## Comparing density, maximum zone-centre phonon frequency without LO shift and volume per atom among crystals of space group P4/mmm

The following table gives calculated values for the density, maximum zone-centre phonon frequency without LO shift and volume per atom of 12 crystals of space group P4/mmm. The calculations were carried out in SevenNet 0.13.0 with SevenNet-l3i5. Whether all of these crystals can be made is a question that calculations of this kind do not answer. Some of them exist only on paper.

```
crystal     density (g/cm³)  max. phonon at Γ, no LO shift (cm⁻¹)  volume per atom (Å³)
Ba2LuAg3O6             6.92                                674.94                 17.39
Nb2CuPt               11.37                                238.23                 16.22
ScVCu2                 6.02                                212.02                 15.38
CoNi3Ge8               7.42                                239.96                 15.22
Zr3SnPb2O9             7.08                                723.85                 14.87
RuSnPb2O6              9.07                                711.10                 13.37
Ca2NbRuO6              4.80                                766.37                 12.79
Li2TaNbO6              5.08                                888.99                 12.55
ZrHfN2                10.33                                512.93                 11.96
Sm2TiAlO6              6.94                                699.92                 11.28
CaSiB12                2.32                               1270.29                 10.14
LuAl2GaO6              6.67                                881.29                  9.82
```

When we compare volume per atom and maximum zone-centre phonon frequency without LO shift, we find that they tend to move in opposite directions: a larger volume per atom mostly goes with a lower maximum zone-centre phonon frequency without LO shift. The tendency does not hold for every pair. Compare Zr3SnPb2O9 and ZrHfN2: Zr3SnPb2O9 has the larger volume per atom (14.87 Å³ against 11.96 Å³), while its maximum zone-centre phonon frequency without LO shift is higher (723.85 cm⁻¹ against 512.93 cm⁻¹).